For 16 films that contain germanium, we calculated the band gap, electron affinity and ionisation energy with HSE06@PBE in GPAW 26.7.0, and the results are collected below. The crystal structures were relaxed beforehand with PBEsol.

```
crystal	crystal structure	film	band gap (eV)	electron affinity (eV)	ionisation energy (eV)
GeSnTe2(010)	Cm	6.4 Å	0.61	4.04	4.646
Ge4Sn2Te3Se3(010)	Cm	6.3 Å	0.93	4.01	4.936
Ge2TeS(11-20)	R3m	10.0 Å	0.95	3.96	4.909
SiGe(110)	zinc blende	13.8 Å, H-capped	1.51	3.28	4.786
Si3GeSn2(100)	Imm2	8.2 Å, H-capped	1.51	3.31	4.824
Si4GeSn(010)	Imm2	8.0 Å, H-capped	1.52	3.30	4.822
Si5Ge(010)	Imm2	11.6 Å, H-capped	1.55	3.36	4.917
GeSnN2(010)	Ima2	3.8 Å	1.72	3.73	5.454
GeSe2(110)	I-42d	6.1 Å	1.96	4.08	6.047
Ge2PNO(010)	Cc	6.2 Å	2.24	4.02	6.255
Ge2SnC3(010)	Imm2	15.0 Å, H-capped	2.44	2.31	4.746
GeS2(110)	I-42d	5.9 Å	3.08	4.28	7.354
GeTe2O6(010)	P2_1/c	6.9 Å	3.73	3.68	7.409
GeO2(100)	P4_2/mnm	11.1 Å	3.74	6.07	9.806
MgGeO3(100)	Pnma	5.1 Å	3.84	3.71	7.549
K2GeF6(10-10)	P-3m1	19.5 Å	8.34	0.88	9.224
```

Of all the entries, K2GeF6(10-10) comes out with the largest band gap (8.34 eV) and GeSnTe2(010) with the smallest band gap (0.61 eV). A higher ionisation energy tends to go with a larger band gap, although not in every case.

Comparing Ge4Sn2Te3Se3(010) and Ge2SnC3(010) shows an exception. The ionisation energy is higher for Ge4Sn2Te3Se3(010) (4.936 eV) than for Ge2SnC3(010) (4.746 eV). The band gap, however, is smaller for Ge4Sn2Te3Se3(010) (0.93 eV) than for Ge2SnC3(010) (2.44 eV). The 6 crystals that contain tin have a mean band gap of 1.46 eV, compared with 3.09 eV for the rest.